**The formation energy and density of crystals of space group Cmmm**

We calculated the formation energy and density of 13 crystals of space group Cmmm with PBEsol, using VASP, and collect the results here. Note that the mean atomic mass comes from the formula alone, not from the calculations.

```
crystal     mean atomic mass (u)  formation energy (eV/atom)  density (g/cm³)
TiAlW4                     135.0                     -0.0108             14.4
YCo2Ir3                    130.6                     -0.2131             14.3
Ti2TaRu3                    96.6                     -0.6117             11.0
EuAg4Au                    130.1                     -0.2380             10.7
Mn7Co                       55.4                      0.0915              8.5
TaPF                        77.0                     -1.0481              8.0
GaIn2                       99.8                      0.0363              7.2
SrCaPd4P4                   67.7                     -0.9023              6.7
NiSi                        43.4                     -0.3859              6.5
Co2IrRuSi8                  53.0                     -0.5079              6.4
ZrHfSe4                     97.6                     -1.1811              6.3
Cu6ICl5                     57.1                     -0.2177              5.6
K3TaNb2O9                   41.9                     -2.6809              5.5
```

Of all the crystals listed, TiAlW4 has the highest density (14.4 g/cm³) and K3TaNb2O9 the lowest (5.5 g/cm³). The density and the mean atomic mass tend to move in the same direction here, so crystals with a higher density generally have a higher mean atomic mass. Compare Mn7Co and ZrHfSe4. The density is higher for Mn7Co (8.5 g/cm³ against 6.3 g/cm³), but the mean atomic mass of Mn7Co is lower (55.4 u against 97.6 u), contrary to the trend. Why is ZrHfSe4 less dense than Mn7Co when its atoms are heavier? They take up more room, 25.6 Å³ per atom against 10.8 Å³, and that explains it. For Co2IrRuSi8 and ZrHfSe4, the density hardly differs (6.4 g/cm³ against 6.3 g/cm³), whereas the mean atomic mass does (53.0 u against 97.6 u).

Whether all of these crystals can actually be made is not something these calculations tell us. Some exist only on paper.